For 12 crystals that contain barium, the formation energy, effective electron mass and band gap were computed with PBEsol in VASP. The table shows them. For completeness: the mean atomic mass is derived from the formula alone.

```
crystal                formation energy (eV/atom)  electron mass (mₑ)  mean atomic mass (u)  band gap (eV)
BaSrScSbO6 (R3)                             -2.82                0.61                  48.8          3.656
Ba2LaSbO6 (C2/m)                            -2.72                0.57                  63.1          3.973
Ba2LaAsO6 (Fm-3m)                           -2.64                0.53                  58.4          3.695
BaY2HfO6 (R32)                              -3.24                0.48                  59.0          2.535
Ba4SeS3 (Pm-3m)                             -2.12                0.42                  90.6          1.970
Ba2ZrPbO6 (I4/m)                            -2.63                0.37                  66.9          2.183
BaCaCu4O4 (I-4m2)                           -1.38                0.37                  49.6          1.498
BaSrCd2As4O14 (P1)                          -1.73                0.37                  44.2          2.523
Ba3SrZr2Sn2O12 (I4mm)                       -2.86                0.32                  55.6          2.427
Ba3TeO2 (I4/mmm)                            -1.91                0.30                  95.3          1.223
BaCaSn2O6 (Pmm2)                            -2.26                0.19                  51.1          1.118
Ba3PbTe4 (Pm-3m)                            -1.40                0.16                 141.2          1.127
```

Of the crystals in the table, BaSrScSbO6 has the largest effective electron mass, 0.61 mₑ, and Ba3PbTe4 the smallest effective electron mass, 0.16 mₑ. There is a tendency for the effective electron mass to be larger in crystals whose band gap is larger. An exception is BaSrCd2As4O14: its band gap is larger than that of Ba4SeS3 (2.523 eV against 1.970 eV), yet its effective electron mass is smaller (0.37 mₑ against 0.42 mₑ).

The band gaps from PBEsol are usually smaller than measured band gaps.